Summary of density and mean nearest-neighbour distance across crystals that contain platinum

The table lists density and mean nearest-neighbour distance for 8 crystals that contain platinum, calculated with PET-OMAD-S in UPET 0.3.1. Unlike the other columns, the mean atomic mass needs no calculation: the formula fixes it.

\begin{tabular}{lrrr}
\hline
crystal & density (g/cm³) & mean nearest-neighbour distance (Å) & mean atomic mass (u) \\
\hline
SrPt5 (P6/mmm) & 16.1 & 2.746 & 177.17 \\
Pt3W (I4/mmm) & 21.3 & 2.743 & 192.27 \\
PtTeSe (P-3m1) & 10.1 & 2.613 & 133.88 \\
PtGe (NiAs type) & 13.1 & 2.579 & 133.86 \\
PtSnTe2S2 (P2/m) & 7.4 & 2.539 & 105.52 \\
Pt8Si7Ge (Cm) & 12.6 & 2.423 & 114.37 \\
NiPtIr2Si4 (Pm) & 11.2 & 2.381 & 93.82 \\
NiPtSiGe (Pm) & 10.5 & 2.357 & 88.62 \\
\hline
\end{tabular}

The mean nearest-neighbour distance spans 2.357 Å (NiPtSiGe) to 2.746 Å (SrPt5). As a rule, though not without exceptions, a crystal with a higher mean atomic mass also has a larger mean nearest-neighbour distance. Pt3W and SrPt5 run against this: Pt3W has the higher mean atomic mass (192.27 u against 177.17 u), yet its mean nearest-neighbour distance is smaller, 2.743 Å against 2.746 Å.

Caveat: the calculations say nothing on whether all these crystals can be made, and some are paper crystals only.